The table covers 10 point defects in crystals that contain silver. For each one it lists the change in volume per atom and distance to the site's neighbours, as calculated in Quantum ESPRESSO 7.5 with PBEsol.

```
crystal     crystal structure                                           defect  change in volume (%)  mean distance to neighbours (Å)
AgAuHg2                  Pmm2  25% Pd, −1.5% biaxial strain in the (001) plane                -1.626                            2.942
Cu3Ag3Sn2                Pmm2                                           25% In                -0.636                            2.861
AlCu2Ag2                  R3m                                         14.3% Si                -0.361                            2.701
Ag                   P6_3/mmc                       Cd-doped, cell of 36 atoms                 0.385                            2.884
Na3AgO                  Pm-3m                       Cd-doped, cell of 35 atoms                 0.616                            3.348
Ag3Sn                    Pmmn                                           25% Sb                 0.647                            2.968
SrAgAs               P6_3/mmc                                         12.5% Cd                 0.778                            2.643
Cs2AgBiCl6              Fm-3m                        K-doped, cell of 40 atoms                 2.326                            2.897
LiInAg2               Heusler                       Sn-doped, cell of 32 atoms                 2.572                            2.891
Ba2Ag2CS                P-6m2                       As-doped, cell of 24 atoms                 3.669                            2.754
```

Of all the crystals listed, As-doped Ba2Ag2CS has the largest change in volume per atom (3.669 %) and AgAuHg2 with 25% Pd the smallest (-1.626 %). For this set of crystals, change in volume per atom and distance to the site's neighbours appear to be unrelated.